# Computed Fermi velocity and density of states near the Fermi level for crystals of two elements

Runs in GPAW 26.7.0 with PBE+SOC gave the Fermi velocity and density of states near the Fermi level of the 15 crystals of two elements listed in the table. Geometry: relaxed with PBEsol prior to the calculations recorded here. The column for mean atomic mass came from the chemical formula alone, not from any calculation.

```
crystal,structure,mean Fermi velocity (×10⁵ m/s),mean atomic mass (u),DOS within 0.2 eV of the Fermi level (states/eV per atom)
TiN,rock salt,7.2,30.94,0.4
TiAl3,I4/mmm,4.7,32.20,0.4
Al3Cu,I4/mmm,12.7,36.12,0.3
TiRu,P4/nmm,3.3,74.47,0.8
TiAg,P4/nmm,4.1,77.87,0.6
Ti2W,I4/mmm,2.6,93.19,1.7
TaC,WC type,3.8,96.48,0.8
TaN,NiAs type,4.7,97.48,0.2
YTe,WC type,2.7,108.25,1.3
WGe2,I4/mmm,4.5,109.70,0.3
Hf2Cu,I4/mmm,4.0,140.18,0.5
Re3N,P-6m2,5.7,143.16,0.5
Hf2Ag,I4/mmm,4.5,154.95,0.4
PdIr2,I4/mmm,3.8,163.62,1.2
Hf2Au,I4/mmm,4.7,184.65,0.4
```

In most cases, a crystal with a higher Fermi velocity showed a lower density of states near the Fermi level. One case ran the other way: Re3N, with the higher Fermi velocity (5.7 ×10⁵ m/s against 4.5 ×10⁵ m/s for WGe2), had a density of states near the Fermi level of 0.5 states/eV per atom, higher than the 0.3 states/eV per atom of WGe2. The Fermi velocity increased steadily down the group: Hf2Cu 4.0 ×10⁵ m/s, Hf2Ag 4.5 ×10⁵ m/s, Hf2Au 4.7 ×10⁵ m/s. The Fermi velocity ranged from 2.6 ×10⁵ m/s for Ti2W up to 12.7 ×10⁵ m/s for Al3Cu.